### A comparison of minimum direct gaps across crystals of three elements

The minimum direct gaps shown below were computed for 8 crystals of three elements using MVS in VASP 6.6.1. Structural relaxation had been carried out beforehand with r2SCAN, and these structures were used without change. Unlike the other columns, the mean atomic mass is fixed by the formula and needs no calculation.

```
crystal                minimum direct gap (eV)  mean atomic mass (u)
Hg3Se2S (P3m1)                           0.471                   132
CdHg2S3 (Imm2)                           1.164                   102
MgHg2S3 (Imm2)                           1.716                    87
SrBi2O6 (P-31m)                          2.610                    67
Ag3AsO4 (R3c)                            0.712                    58
HfSn3O8 (C2/m)                           3.057                    55
AlAgS2 (P3m1)                            2.806                    50
LiZnAs (half-Heusler)                    2.389                    49
```

In most cases, a crystal with a higher mean atomic mass than another has a smaller minimum direct gap. Not every pair follows this pattern. Although MgHg2S3 has a higher mean atomic mass than Ag3AsO4, 87 u versus 58 u, its minimum direct gap of 1.716 eV is larger than that of Ag3AsO4, which is 0.712 eV.